# Density of states near the Fermi level, degree of spin polarisation near the Fermi level, formation energy and net spin moment per atom across crystals of space group P3m1

The following table collects calculated values of the density of states near the Fermi level, degree of spin polarisation near the Fermi level, formation energy and net spin moment per atom for 6 crystals of space group P3m1. Each value was obtained with PBEsol, as implemented in VASP.

| crystal | DOS within 0.2 eV of the Fermi level (states/eV per atom) | degree of spin polarisation (%) | formation energy (eV/atom) | net moment per atom (μB) |
|---|---|---|---|---|
| EuZn2AsP | 0.69 | 94 | -0.717 | 1.4 |
| Al3CoIr4 | 0.63 | 6 | -0.395 | 0.1 |
| Co3NiSiSn | 1.04 | 31 | -0.181 | 0.3 |
| MnCrSbP | 0.84 | 2 | -0.128 | 1.1 |
| Co3Ni4Cu | 1.13 | 71 | 0.026 | 0.9 |
| Co8NiMo | 0.99 | 48 | 0.094 | 1.2 |

The formation energy and the density of states near the Fermi level tend to increase together. The tendency does not hold for Al3CoIr4 and EuZn2AsP: Al3CoIr4 has the higher formation energy, -0.395 eV/atom against -0.717 eV/atom, but a lower density of states near the Fermi level, 0.63 states/eV per atom against 0.69 states/eV per atom. The formation energy ranges from -0.717 eV/atom for EuZn2AsP to 0.094 eV/atom for Co8NiMo. The 3 crystals that contain nickel have a mean formation energy of -0.020 eV/atom. For the others, the mean is -0.413 eV/atom. These calculations say nothing about whether every crystal listed can be made. Some of the crystals exist only on paper.